## Crystals that contain gallium, with band gaps

We calculated the band gaps of 8 crystals that contain gallium with PBE+D4, using CP2K. The table collects the results. The geometries come from an earlier relaxation with PBE+D3(BJ), not from the method used for the values. Unlike the other columns, the mean atomic mass is taken from the formula alone.

```
crystal           mean atomic mass (u)  band gap (eV)
GaTlTeSe (P3m1)                  120.2          0.000
Ga4Te2SeS (P3m1)                  80.6          0.438
Ga4TeSe2S (P2/m)                  74.6          0.715
GaSe (R3m)                        74.3          0.735
GaSe (P6_3/mmc)                   74.3          0.781
GaAgSeS (P3m1)                    72.2          0.000
Ga2SeS (P3m1)                     62.6          1.048
GaS (P6_3mc)                      50.9          1.487
```

The 3 crystals that contain tellurium have a mean band gap of 0.384 eV. The others average 0.810 eV. Crystals with a larger band gap mostly have a lower mean atomic mass. GaAgSeS and Ga4TeSe2S are one counterexample. The band gap of Ga4TeSe2S (0.715 eV) is larger than that of GaAgSeS (0.000 eV), but the mean atomic mass of Ga4TeSe2S (74.6 u) is higher than that of GaAgSeS (72.2 u).